Calculations with r2SCAN+rVV10, run in the unnamed code, provide the maximum atomic spin moment, density of states near the Fermi level and degree of spin polarisation near the Fermi level of the 14 crystals of three elements listed below. The underlying structures are those obtained from an earlier relaxation with PBEsol. The mean atomic mass given in the table is derived from the composition rather than from the calculations.

```
crystal   structure  mean atomic mass (u)  max. spin moment of an atom (μB)  DOS within 0.2 eV of the Fermi level (states/eV per atom)  degree of spin polarisation (%)
Co4Si3Ge         Pm                 49.08                               0.6                                                      0.264                              1.4
TiNbO4        I-4m2                 34.13                               0.4                                                      0.433                             73.4
CaCo2P2      I4/mmm                 43.98                               0.7                                                      0.453                             22.8
AlCoCu2        R-3m                 53.25                               2.0                                                      0.475                             36.3
FeMoSi2        P2_1                 51.99                               1.8                                                      0.549                             35.1
CrReSe6        P4/m                 89.00                               1.9                                                      0.563                              0.6
VBiSe4         Cmmm                 95.97                               1.3                                                      0.645                             35.0
CrReTe6        P4/m                125.48                               2.5                                                      0.722                              0.2
BaCo2As2     I4/mmm                 81.01                               0.4                                                      0.752                             33.0
CoAgMo6        Pm-3                 92.81                               1.8                                                      0.804                             14.5
Co2Ni2Cu       R-3m                 59.76                               1.9                                                      0.895                             70.1
HoOs2Ge2     I4/mmm                138.13                               3.9                                                      0.972                             38.6
CoNiRu       P2_1/m                 72.90                               1.8                                                      1.038                             12.1
HoOs2Sn2     I4/mmm                156.56                               3.8                                                      1.261                             40.0
```

The values of the density of states near the Fermi level and the degree of spin polarisation near the Fermi level vary independently of each other in this table, as far as can be seen. The degree of spin polarisation near the Fermi level is highest for TiNbO4, with 73.4 %, and lowest for CrReTe6, with 0.2 %.